# Computed electron affinity, band gap and ionisation energy for sheets that contain chlorine

Below are electron affinity, band gap and ionisation energy of 8 sheets that contain chlorine. The values come from PBE0@PBE calculations run in GPAW 26.7.0. Geometry came from a prior PBE+D3(BJ) relaxation.

```
crystal          form  electron affinity (eV)  band gap (eV)  ionisation energy (eV)
MgCl2        2 layers                     1.5            8.0                     9.6
AlCl3        5 layers                     1.7            7.4                     9.2
MgZnCl4      2 layers                     2.6            6.8                     9.4
MgCdCl4  single layer                     2.8            6.5                     9.3
CdCl2    single layer                     3.3            6.0                     9.3
ZnCdCl4      3 layers                     3.2            6.0                     9.2
LiBiCl4      2 layers                     4.0            4.5                     8.5
GaTeCl       3 layers                     3.7            3.6                     7.3
```

- At the top of the band gap range is MgCl2 with 8.0 eV. At the bottom is GaTeCl with 3.6 eV.
- Electron affinity and band gap tend to move in opposite directions: where electron affinity is larger, band gap is usually smaller.
- LiBiCl4 and GaTeCl break the pattern. Electron affinity: 4.0 eV for LiBiCl4, 3.7 eV for GaTeCl. Band gap: 4.5 eV for LiBiCl4, 3.6 eV for GaTeCl, so the band gap of LiBiCl4 is larger.
- Mean band gap: 7.1 eV for the 3 crystals that contain magnesium, 5.5 eV for the rest.